Calculated values of density, maximum zone-centre phonon frequency without LO shift, minimum optical phonon frequency and mean nearest-neighbour distance across crystals of space group I4/mcm

The table lists the density, maximum zone-centre phonon frequency without LO shift, minimum optical phonon frequency and mean nearest-neighbour distance of 21 crystals of space group I4/mcm. We calculate all values with SevenNet-0 in SevenNet.

| crystal | density (g/cm³) | max. phonon at Γ, no LO shift (cm⁻¹) | min. optical phonon at Γ (cm⁻¹) | mean nearest-neighbour distance (Å) |
|---|---|---|---|---|
| Th2Cu | 11.42 | 116.4 | 48.67 | 3.02 |
| CdPbTe2 | 7.52 | 141.2 | −49.26 | 3.05 |
| Na2Zn | 2.30 | 172.1 | 73.26 | 2.99 |
| Th2Zn | 10.87 | 175.9 | 50.02 | 3.06 |
| Zn2Ag | 7.65 | 208.4 | −42.98 | 2.63 |
| Th2Al | 9.63 | 314.1 | 48.27 | 3.10 |
| CuIr2 | 17.49 | 347.2 | −55.77 | 2.42 |
| KBa4P3O | 4.25 | 382.2 | 42.76 | 2.70 |
| PdSi2 | 6.02 | 404.2 | −144.10 | 2.42 |
| KTlF4 | 5.34 | 409.3 | −45.45 | 2.25 |
| KGaF4 | 3.25 | 575.5 | −96.71 | 1.98 |
| SrPbO3 | 7.40 | 591.4 | −124.44 | 2.28 |
| GaBiO3 | 9.17 | 672.3 | −197.09 | 2.08 |
| LaScO3 | 5.74 | 708.8 | −172.76 | 2.16 |
| YAlO3 | 5.26 | 766.4 | −159.08 | 1.98 |
| BaZrO3 | 5.96 | 777.3 | 11.82 | 2.30 |
| MgTiO3 | 3.73 | 860.0 | −260.45 | 2.00 |
| ZnSnO3 | 6.30 | 867.6 | −286.37 | 2.09 |
| AlInO3 | 6.03 | 878.4 | −243.30 | 1.96 |
| MgHfO3 | 6.66 | 901.6 | −280.81 | 2.11 |
| ScAlO3 | 4.10 | 904.0 | −274.32 | 1.93 |

A larger mean nearest-neighbour distance mostly goes with a lower maximum zone-centre phonon frequency without LO shift in this set. Compared with KGaF4, BaZrO3 has a larger mean nearest-neighbour distance (2.30 Å against 1.98 Å), yet a higher maximum zone-centre phonon frequency without LO shift (777.3 cm⁻¹ against 575.5 cm⁻¹), contrary to the trend. We find a further counterexample in MgHfO3 and YAlO3. With 2.11 Å, MgHfO3 has the larger mean nearest-neighbour distance, while YAlO3 reaches 1.98 Å. The maximum zone-centre phonon frequency without LO shift of MgHfO3, however, is higher, at 901.6 cm⁻¹ compared with 766.4 cm⁻¹ for YAlO3. Of all entries, ScAlO3 shows the highest maximum zone-centre phonon frequency without LO shift, at 904.0 cm⁻¹, while Th2Cu shows the lowest maximum zone-centre phonon frequency without LO shift, at 116.4 cm⁻¹. For the 11 entries that contain oxygen, the average maximum zone-centre phonon frequency without LO shift comes to 755.5 cm⁻¹, while the remaining entries average 286.4 cm⁻¹. Negative values in the table stand for imaginary frequencies. Where one appears, the structure does not remain stable in this form.